**Crystals of three elements: effective electron mass and band gap**

Calculated quantities: effective electron mass and band gap. Set: 16 crystals of three elements. Method: LAK. Program: VASP 6.6.1. The crystal structures were relaxed beforehand with PBEsol.

```
crystal                electron mass (mₑ)  band gap (eV)
Cd5HgTe6 (P3m1)                     0.081           0.85
GaCuTe2 (I-42d)                     0.093           1.00
GaBiO3 (P6_3/mmc)                   0.339           1.99
Si3SnO8 (Immm)                      0.358           4.72
Li8Se3O (Pm-3m)                     0.477           3.35
TiSiC2 (P-4m2)                      0.531           1.08
LuVSe4 (I4_1/amd)                   0.574           0.60
ZrNiSn (half-Heusler)               0.604           0.71
YAlO3 (I4/mcm)                      0.644           4.37
Li3SbSe3 (R-3)                      0.669           2.14
TiNiSn (half-Heusler)               0.808           0.61
LiAuO2 (C2/c)                       0.956           1.71
SrCrO4 (I4_1/amd)                   1.384           2.66
Zn2Te3O8 (C2/c)                     1.740           3.79
CaPt3O6 (Cmmm)                      2.320           0.35
CuReO4 (Fd-3m)                      2.747           1.84
```

Effective electron mass and band gap do not follow each other in any evident way here. Splitting the table into the 9 crystals that contain oxygen and the remainder gives mean effective electron masses of 1.218 mₑ and 0.480 mₑ, respectively.